**Hydrogen interstitials: gap between filled and empty levels and maximum atomic spin moment**

All gap between filled and empty levels and maximum atomic spin moment values in the following table come from r2SCAN calculations in VASP 6.6.1. The table covers 9 hydrogen interstitials. Before these calculations, I relaxed the crystal structures with a different method, PBEsol.

```
crystal     crystal structure                                                                    defect  gap between filled and empty levels (eV)  max. spin moment of an atom (μB)
Li3Sb                   Fm-3m                                          H interstitial, cell of 33 atoms                                      0.00                             0.155
NiP2O6                  P-31m                                          H interstitial, cell of 28 atoms                                      0.00                             1.534
Hf3TiO8                 I-42m                                          H interstitial, cell of 25 atoms                                      0.04                             0.597
ScAl2GaN4                  Pm   H interstitial, +3% biaxial strain in the (010) plane, cell of 33 atoms                                      0.24                             0.387
ScIn2Cu3O6               C2/m                                          H interstitial, cell of 37 atoms                                      0.37                             0.221
RbLiSe                 P4/nmm                                          H interstitial, cell of 25 atoms                                      0.44                             0.291
BaTiO3                   P4mm                                          H interstitial, cell of 41 atoms                                      0.67                             0.345
AlBN2                    P3m1  H interstitial, −1% biaxial strain in the (0001) plane, cell of 37 atoms                                      1.19                             0.294
SiO2                   Pna2_1                                          H interstitial, cell of 25 atoms                                      4.15                             0.380
```

The largest maximum atomic spin moment in the table belongs to the H interstitial in NiP2O6 (1.534 μB), the smallest to the H interstitial in Li3Sb (0.155 μB). Maximum atomic spin moment does not follow gap between filled and empty levels here in any way I can make out.